**Minimum optical phonon frequency, mean nearest-neighbour distance and maximum zone-centre phonon frequency without LO shift for a set of crystals of space group Fd-3m**

The table below lists the minimum optical phonon frequency, mean nearest-neighbour distance and maximum zone-centre phonon frequency without LO shift of 10 crystals of space group Fd-3m, as calculated with PBE in GPAW.

| crystal | min. optical phonon at Γ (cm⁻¹) | mean nearest-neighbour distance (Å) | max. phonon at Γ, no LO shift (cm⁻¹) |
|---|---|---|---|
| Ta2Zn2O7 | −118.7 | 2.0406 | 919.52 |
| Sr2Ta2O7 | 52.7 | 2.0967 | 832.35 |
| Ba2Ta2O7 | −61.2 | 2.1336 | 767.51 |
| TiS2 | −67.5 | 2.4342 | 367.99 |
| SnS2 | 60.4 | 2.5991 | 303.96 |
| LiZn | 137.8 | 2.6727 | 394.02 |
| LiGa | 164.1 | 2.7240 | 343.42 |
| LiAl | 266.2 | 2.7566 | 360.59 |
| LiCd | 111.1 | 2.9089 | 315.40 |
| LiIn | 124.6 | 2.9765 | 265.69 |

A larger mean nearest-neighbour distance tends to go with a lower maximum zone-centre phonon frequency without LO shift in this table. An exception is found in LiAl and SnS2: LiAl has the larger mean nearest-neighbour distance of the two (2.7566 Å against 2.5991 Å), yet its maximum zone-centre phonon frequency without LO shift is higher than that of SnS2 (360.59 cm⁻¹ against 303.96 cm⁻¹). Along LiAl 2.7566 Å, LiGa 2.7240 Å, LiIn 2.9765 Å, where only one element moves down its group, the mean nearest-neighbour distance does not follow a single direction. The smallest mean nearest-neighbour distance is obtained for Ta2Zn2O7, with 2.0406 Å, and the largest for LiIn, with 2.9765 Å.

In the table of phonon frequencies, imaginary frequencies are listed as negative numbers. Where they are present, the structure is taken to be unstable in the given form.